## Band gaps for a set of crystals that contain oxygen

Given: the band gaps of 11 crystals that contain oxygen, as calculated with PBEsol+U in VASP. Before these calculations, the crystal structures were relaxed with r2SCAN. Unlike the other columns, the mean atomic mass comes from the formula, not from the calculations.

\begin{tabular}{lrr}
\hline
crystal & mean atomic mass (u) & band gap (eV) \\
\hline
ZnSnO2 (Pm) & 54 & 0.5 \\
LiLaTa2O7 (I-4m2) & 56 & 2.2 \\
ZnCdO2 (Pmn2\_1) & 52 & 0.4 \\
Ba3Ti2TaO9 (P-3m1) & 56 & 0.0 \\
CaTiO3 (I4/mcm) & 27 & 2.8 \\
LuSc2BiO6 (P4/mmm) & 57 & 1.6 \\
TiRuO3 (R3c) & 39 & 0.7 \\
BaTaO3 (cubic perovskite) & 73 & 0.0 \\
BaTiO3 (cubic perovskite) & 47 & 2.1 \\
NaLaTi2O6 (P4/mmm) & 35 & 2.5 \\
Ti2GeSnO8 (P3) & 35 & 3.7 \\
\hline
\end{tabular}

Those that contain barium, 3 in all, average 0.7 eV in band gap. The remaining crystals average 1.8 eV. As a tendency, the band gap is smaller where the mean atomic mass is higher. LiLaTa2O7 breaks this tendency: its mean atomic mass is higher than that of TiRuO3 (56 u against 39 u), yet its band gap is larger (2.2 eV against 0.7 eV). Another exception follows from LuSc2BiO6 and ZnCdO2. Although LuSc2BiO6 has a higher mean atomic mass (57 u, against 52 u for ZnCdO2), its band gap is larger: 1.6 eV against 0.4 eV.